The table lists the minimum direct gap, electron affinity and ionisation energy of 9 films with (110) faces, which I calculated with vdW-DF-cx in SIESTA.

| crystal | crystal structure | film | minimum direct gap (eV) | electron affinity (eV) | ionisation energy (eV) |
|---|---|---|---|---|---|
| SiGe(110) | zinc blende | 9.8 Å, H-capped | 1.2 | 3.38 | 4.5 |
| LiAlF4(110) | P-43m | 11.7 Å | 6.6 | 3.02 | 9.5 |
| AgCl(110) | – | 10 Å, Ag at the surface | 1.2 | 4.38 | 5.4 |
| Cu2Ag3Cl5(110) | – | 10 Å, Cu at the surface | 0.8 | 4.89 | 5.6 |
| GaBi(110) | zinc blende | 4.5 Å | 1.1 | 3.57 | 4.2 |
| Si(110) | diamond | 5.8 Å, H-capped | 1.5 | 3.43 | 4.9 |
| CaTe(110) | – | 9 Å, Ca at the surface | 2.0 | 2.38 | 4.2 |
| CaMgTe2(110) | – | 9 Å, Mg at the surface | 0.9 | 4.02 | 4.9 |
| ZnSnP2(110) | I-42d | 6.0 Å | 0.6 | 4.89 | 5.1 |

The electron affinity and the minimum direct gap tend to run against each other: a larger electron affinity mostly comes with a smaller minimum direct gap. AgCl(110) and GaBi(110) go against this. AgCl(110) has the larger electron affinity of the two (4.38 eV against 3.57 eV), but its minimum direct gap of 1.2 eV is larger than the 1.1 eV of GaBi(110). The largest minimum direct gap I found is that of LiAlF4(110) (6.6 eV). The smallest minimum direct gap is that of ZnSnP2(110) (0.6 eV).